# Calculated band gaps of crystals of space group P1

The following table gives calculated values for 10 crystals of space group P1: the band gaps, obtained with optB88-vdW in VASP. Before these calculations, the structures had been relaxed with PBEsol. Unlike the other columns, the mean atomic mass comes from the formula alone and was not calculated.

| crystal | band gap (eV) | mean atomic mass (u) |
|---|---|---|
| CsK3Se5S | 0.840 | 67.71 |
| InAgTeSe | 0.000 | 107.32 |
| GaAg2BTe3Se | 0.686 | 94.76 |
| Sc2GeTe2Se2 | 0.000 | 82.24 |
| Li2AlGaTe2Se2 | 2.033 | 65.47 |
| Hg4Te2SeS | 0.000 | 146.07 |
| Si6GeSnC4 | 0.000 | 33.99 |
| Cd10Hg2Te10SeS | 0.210 | 121.35 |
| MnIrB2P2 | 0.000 | 55.12 |
| GaAg2BTeSe3 | 0.795 | 82.60 |

No clear connection between the mean atomic mass and the band gap can be read from this table. The 3 crystals that contain gallium have a mean band gap of 1.171 eV. For the others, the mean is 0.150 eV.